Crystals of space group P3m1: effective electron mass, elastic constant C12 and elastic constant C11

For 10 crystals of space group P3m1, the effective electron mass, elastic constant C12 and elastic constant C11 were calculated at the PBEsol level using Quantum ESPRESSO 7.5. The results are collected in the following table.

```
crystal,electron mass (mₑ),C12 (GPa),C11 (GPa)
InAlSb2,0.04,34,83.2
AlGa2As2P,0.08,47,143.3
GaInP2,0.09,49,127.3
AlGaInP3,0.13,49,140.1
CaMgZnO3,0.30,90,153.9
Al3SbAsP,0.33,42,122.1
Si3PbC4,0.34,96,372.6
Ga2BP3,0.37,54,182.6
SrMg2AsP,0.37,33,107.4
YScN2,0.69,150,193.8
```

Of all entries, Si3PbC4 has the highest elastic constant C11 (372.6 GPa) and InAlSb2 the lowest (83.2 GPa). As a rule, though not without exception, a crystal with a higher elastic constant C12 also has a higher elastic constant C11. Compare GaInP2 and AlGa2As2P: the elastic constant C12 is 49 GPa for GaInP2 and 47 GPa for AlGa2As2P, so GaInP2 has the higher elastic constant C12. Its elastic constant C11, however, is lower: 127.3 GPa against 143.3 GPa.